Table of substitution energy and maximum gap near the Fermi level for antimony-doped crystals that contain germanium

This table covers 10 antimony-doped crystals that contain germanium. Its columns give the substitution energy and maximum gap near the Fermi level. The numbers come from r2SCAN calculations run in the unnamed code.

```
crystal    crystal structure                                                                defect  substitution energy (eV)  max. gap near the Fermi level (eV)
SiGe                   P-6m2  Sb-doped, +0.8% biaxial strain in the (0001) plane, cell of 36 atoms                      1.01                                 0.5
SiGe6                   R-3m                                            Sb-doped, cell of 42 atoms                      1.07                                 0.4
Si2Ge3Sn                  Cm                                            Sb-doped, cell of 36 atoms                      0.95                                 0.4
Si4Ge                   R-3m                                            Sb-doped, cell of 40 atoms                      1.08                                 0.5
Si5Ge7                    C2                                            Sb-doped, cell of 36 atoms                      1.12                                 0.8
Al2SiGeO7                 Cm                                            Sb-doped, cell of 44 atoms                      7.39                                 1.8
SiGeSnN4                  Pm                                            Sb-doped, cell of 28 atoms                      1.89                                 1.4
Zr3GeO8                 Cmmm                                            Sb-doped, cell of 48 atoms                      7.42                                 2.3
Si3Ge4Sn               P-43m                                            Sb-doped, cell of 32 atoms                      0.69                                 0.5
Si5Ge3                 P-43m                                            Sb-doped, cell of 64 atoms                      1.06                                 0.8
```

The maximum gap near the Fermi level and the substitution energy tend to move together. Where the maximum gap near the Fermi level is larger, the substitution energy is usually higher too. A few crystals may not follow this. The trend has exceptions, and Sb-doped Si3Ge4Sn and Sb-doped SiGe6 are one example. Sb-doped Si3Ge4Sn has a larger maximum gap near the Fermi level than Sb-doped SiGe6 (0.5 eV versus 0.4 eV). Still, the substitution energy of Sb-doped Si3Ge4Sn is lower (0.69 eV versus 1.07 eV). Which crystal has the highest substitution energy? The answer is Sb-doped Zr3GeO8, with 7.42 eV. The lowest substitution energy is found for Sb-doped Si3Ge4Sn, with 0.69 eV. The defect energies are for atoms exchanged with the pure elements. All of the defects are neutral.